Computed minimum direct gap and mean nearest-neighbour distance, films that contain oxygen

This table gives calculated minimum direct gap and mean nearest-neighbour distance of 9 films that contain oxygen. The calculations were done with WC in SIESTA.

| crystal | crystal structure | film | minimum direct gap (eV) | mean nearest-neighbour distance (Å) |
|---|---|---|---|---|
| Rh2O3(0001) | R-3c | 9.4 Å | 0.410 | 1.973 |
| Mg3ZnCd2O6(100) | – | 13 Å, Cd at the surface | 0.542 | 2.106 |
| ZnO(10-10) | – | 11 Å, Zn at the surface | 1.104 | 1.932 |
| MgZn3O4(10-10) | – | 11 Å, Mg at the surface | 1.389 | 1.942 |
| TiO2(100) | rutile | 7.0 Å | 2.099 | 1.872 |
| La4Y2O9(100) | C2/m | 13.5 Å | 2.398 | 2.281 |
| Y2O3(0001) | – | 10 Å, Y at the surface | 3.248 | 2.159 |
| LaVO4(100) | I4_1/amd | 7.5 Å | 3.330 | 1.827 |
| Mg5ZnO6(100) | – | 13 Å, Mg at the surface | 3.584 | 2.107 |

Across these crystals, the mean nearest-neighbour distance varies without a clear dependence on the minimum direct gap.